Calculated values of the minimum direct gap, ionisation energy and electron affinity are reported here for 10 sheets that contain oxygen. All calculations used LDA as implemented in GPAW. Prior to these calculations, all structures were relaxed using r2SCAN+D3(BJ).

```
crystal           form  minimum direct gap (eV)  ionisation energy (eV)  electron affinity (eV)
AsPO4         2 layers                    4.175                     9.0                   4.825
CaH2O2        2 layers                    3.988                     5.1                   1.113
MgH2O2        2 layers                    3.402                     4.6                   1.182
CdMoTeO6      2 layers                    3.006                     8.1                   5.255
TeSeO6    single layer                    2.805                     9.3                   6.660
PbO           3 layers                    2.449                     5.0                   2.863
ZnCdH4O4  single layer                    2.195                     4.3                   2.099
PtO2      single layer                    2.082                     7.4                   5.832
SnO           3 layers                    1.795                     4.6                   4.029
AgNO2         3 layers                    1.263                     6.6                   5.910
```

In terms of ionisation energy, TeSeO6 (9.3 eV) and ZnCdH4O4 (4.3 eV) mark the two ends of the range. As a rule, though not without exception, the crystals with a higher ionisation energy also show a larger electron affinity.

The tendency does not hold for AsPO4 compared with AgNO2. Although the ionisation energy of AsPO4 is higher, 9.0 eV as opposed to 6.6 eV, its electron affinity of 4.825 eV is smaller than the 5.910 eV of AgNO2. The 3 crystals that contain hydrogen have a mean ionisation energy of 4.7 eV, compared with 7.1 eV for the rest.